# Band gap, mean nearest-neighbour distance and density for a set of crystals that contain selenium

The following values of band gap, mean nearest-neighbour distance and density were computed for 6 crystals that contain selenium. All calculations were performed with r2SCAN in the unnamed code.

```
crystal              band gap (eV)  mean nearest-neighbour distance (Å)  density (g/cm³)
Hg6TeSe5 (P3m1)               0.00                                2.691             7.82
Cd4TeSe2S (P3m1)              0.48                                2.640             5.41
Cd2HgSe2S (I-4m2)             0.50                                2.609             6.11
MgGa2Te2Se2 (C2)              1.99                                2.513             4.70
ZnCd3SeS3 (Ima2)              1.43                                2.442             4.87
Cd2Cu4Si2TeSe7 (Cm)           0.00                                2.385             5.37
```

As a rule, though not without exceptions, the mean nearest-neighbour distance is larger for those crystals whose density is higher. The trend does not hold for Cd2Cu4Si2TeSe7 and MgGa2Te2Se2: although Cd2Cu4Si2TeSe7 has the higher density of the two (5.37 g/cm³ against 4.70 g/cm³), its mean nearest-neighbour distance of 2.385 Å is smaller than the 2.513 Å of MgGa2Te2Se2. The mean nearest-neighbour distance ranges from 2.385 Å for Cd2Cu4Si2TeSe7 to 2.691 Å for Hg6TeSe5.